Computed density of states near the Fermi level and volume per atom for a set of crystals of three elements

We report the density of states near the Fermi level and volume per atom of 10 crystals of three elements. Every value results from a calculation with PBE+D3(BJ) in VASP 6.6.1.

| crystal | structure | DOS within 0.2 eV of the Fermi level (states/eV per atom) | volume per atom (Å³) |
|---|---|---|---|
| Zn2Au2O5 | P-3m1 | 0.78 | 11.724 |
| CuHgI4 | P-4m2 | 0.74 | 35.403 |
| VAlS4 | P-6m2 | 0.65 | 16.926 |
| LiV3Se6 | P-3m1 | 0.57 | 17.747 |
| InAuO2 | P3m1 | 0.52 | 16.475 |
| HfReSe4 | P2/m | 0.51 | 20.869 |
| Hf2MoS6 | C2/m | 0.50 | 19.775 |
| GaCuO2 | P4mm | 0.35 | 12.270 |
| Ge2SeS3 | P3m1 | 0.15 | 19.884 |
| CdGeN2 | R3m | 0.12 | 13.702 |

No systematic connection between volume per atom and density of states near the Fermi level appears in these data. Hf2MoS6 and Ge2SeS3 have nearly the same volume per atom (19.775 Å³ and 19.884 Å³) but clearly different density of states near the Fermi level (0.50 states/eV per atom and 0.15 states/eV per atom). With 0.78 states/eV per atom, Zn2Au2O5 reaches the highest density of states near the Fermi level of the set. CdGeN2 marks the other end with 0.12 states/eV per atom.